A survey of crystals of space group R-3m by calculated density and mean nearest-neighbour distance

For 17 crystals of space group R-3m, the density and mean nearest-neighbour distance listed here were calculated with revPBE+D3(BJ), using CP2K 2026.2. Mean atomic masses are taken from the formula rather than from the calculations.

| crystal | mean atomic mass (u) | density (g/cm³) | mean nearest-neighbour distance (Å) |
|---|---|---|---|
| MgO2 | 19 | 3.01 | 1.6957 |
| RbNaI2O8 | 41 | 3.74 | 2.0034 |
| CsNaI2O8 | 45 | 3.84 | 2.0198 |
| Mg3ZnO4 | 25 | 4.39 | 2.1146 |
| Al2SbP | 52 | 4.64 | 2.5747 |
| CuBiSe2 | 108 | 8.37 | 2.7093 |
| ZnPbSe2 | 108 | 7.77 | 2.7702 |
| Ag2BrCl | 83 | 6.20 | 2.7888 |
| AuBiSe2 | 141 | 10.09 | 2.8160 |
| MgTe2 | 93 | 4.86 | 2.8296 |
| AgBiSe2 | 119 | 8.32 | 2.8434 |
| Bi2Se3 | 131 | 7.93 | 2.8976 |
| InBiSe2 | 120 | 7.33 | 2.9899 |
| Sb8Te9 | 125 | 6.74 | 3.0122 |
| BiSbTe3 | 143 | 7.43 | 3.0664 |
| Bi | 209 | 10.28 | 3.0831 |
| Bi2Te3 | 160 | 8.06 | 3.0969 |

- Where the density is higher, the mean atomic mass is usually higher too.
- For CuBiSe2, the density of 8.37 g/cm³ exceeds the 7.43 g/cm³ of BiSbTe3, yet its mean atomic mass is lower, 108 u against 143 u, contrary to the trend.
- A larger volume per atom explains why BiSbTe3 is less dense than CuBiSe2: its atoms take up 31.896 Å³, against 21.339 Å³, while their mean mass is the higher.
- Another counterexample involves ZnPbSe2 and Sb8Te9. The density of ZnPbSe2 is higher, at 7.77 g/cm³ against 6.74 g/cm³ for Sb8Te9, whereas its mean atomic mass, 108 u, is lower than that of Sb8Te9, 125 u.
- The lower density of Sb8Te9 compared with ZnPbSe2 comes from its larger volume per atom, 30.767 Å³ against 22.988 Å³, which more than offsets its heavier atoms.
- On average, the density is 3.75 g/cm³ for the 4 crystals that contain oxygen, against 7.54 g/cm³ for the rest.